Calculated effective electron mass, band gap and mean nearest-neighbour distance for crystals that contain bromine

We calculated the effective electron mass, band gap and mean nearest-neighbour distance of 10 crystals that contain bromine with r2SCAN, using the unnamed code, and the results are collected in the table.

| crystal | structure | electron mass (mₑ) | band gap (eV) | mean nearest-neighbour distance (Å) |
|---|---|---|---|---|
| Cs3Sn2PbBr9 | P-3m1 | 0.17 | 1.060 | 3.1608 |
| YBiSbBrO4 | I4/mmm | 0.26 | 1.413 | 2.3270 |
| Ag4BrCl3 | P-43m | 0.30 | 1.614 | 2.6079 |
| Cs2Pb2I3Br3 | Pmmm | 0.19 | 1.642 | 3.2824 |
| Ac4AsPH4Br2 | C2/m | 0.38 | 1.899 | 2.7271 |
| CsPbBr3 | cubic perovskite | 0.23 | 2.033 | 3.2141 |
| Bi2IBrO2 | Pmn2_1 | 0.58 | 2.437 | 2.4959 |
| CsRb3Pb4Br12 | Pm | 0.65 | 3.230 | 3.0961 |
| Mg2BrCl3 | P-6m2 | 0.38 | 3.584 | 2.4518 |
| CsCdBr3 | P6_3/mmc | 0.36 | 3.593 | 3.0067 |

The band gap spans from 1.060 eV for Cs3Sn2PbBr9 up to 3.593 eV for CsCdBr3. There is a tendency here: where the band gap is larger, the effective electron mass is mostly larger as well.

One exception is CsCdBr3 compared with Bi2IBrO2. Although the band gap of CsCdBr3 is larger, at 3.593 eV against 2.437 eV, its effective electron mass of 0.36 mₑ is smaller than the 0.58 mₑ of Bi2IBrO2. Cs2Pb2I3Br3 and YBiSbBrO4 also fail to follow the pattern. The values 1.642 eV and 1.413 eV give Cs2Pb2I3Br3 the larger band gap, but Cs2Pb2I3Br3 reaches an effective electron mass of 0.19 mₑ, which is smaller than the 0.26 mₑ of YBiSbBrO4.